# Crystals of space group Pnnm: volume per atom and formation energy

The table lists the volume per atom and formation energy of 14 crystals of space group Pnnm, calculated with MACE-MPA-0 in MACE. Unlike the other columns, the mean atomic mass comes from the formula alone, not from the calculations.

```
crystal  volume per atom (Å³)  mean atomic mass (u)  formation energy (eV/atom)
PdBi2                  27.309                174.79                     −0.2257
LaAuSe2                28.845                123.46                     −1.2950
CoSb2                  20.709                100.82                     −0.1745
LaAuS2                 25.823                100.00                     −1.4155
LaAuO2                 17.444                 91.97                     −2.1705
RuSe2                  18.894                 86.34                     −0.3966
IrS2                   16.646                 85.45                     −0.3246
TaS2                   20.000                 81.69                     −0.8832
NiAs2                  16.628                 69.51                     −0.2591
RuS2                   15.691                 55.06                     −0.5122
LiAgS2                 19.071                 44.73                     −0.3439
MnS2                   13.766                 39.69                     −0.5405
VS2                    16.066                 38.35                     −0.7524
Al2O3                  13.896                 20.39                     −3.1006
```

Of all entries, LaAuSe2 has the largest volume per atom, at 28.845 Å³, and MnS2 the smallest volume per atom, at 13.766 Å³. When we move to crystals whose volume per atom is larger, the mean atomic mass mostly becomes higher too. TaS2 runs against this tendency: its volume per atom is larger than that of LaAuO2 (20.000 Å³ against 17.444 Å³), yet its mean atomic mass is lower (81.69 u against 91.97 u). Compare LiAgS2 with IrS2 as well. Here the larger volume per atom belongs to LiAgS2 (19.071 Å³, while IrS2 has 16.646 Å³), and still LiAgS2 shows a lower mean atomic mass, namely 44.73 u against 85.45 u. The mean volume per atom is 24.037 Å³ among the 3 crystals that contain gold, compared with 18.061 Å³ among the others. The volume per atom grows steadily as we replace one element by the next one down its group: LaAuO2 17.444 Å³, LaAuS2 25.823 Å³, LaAuSe2 28.845 Å³.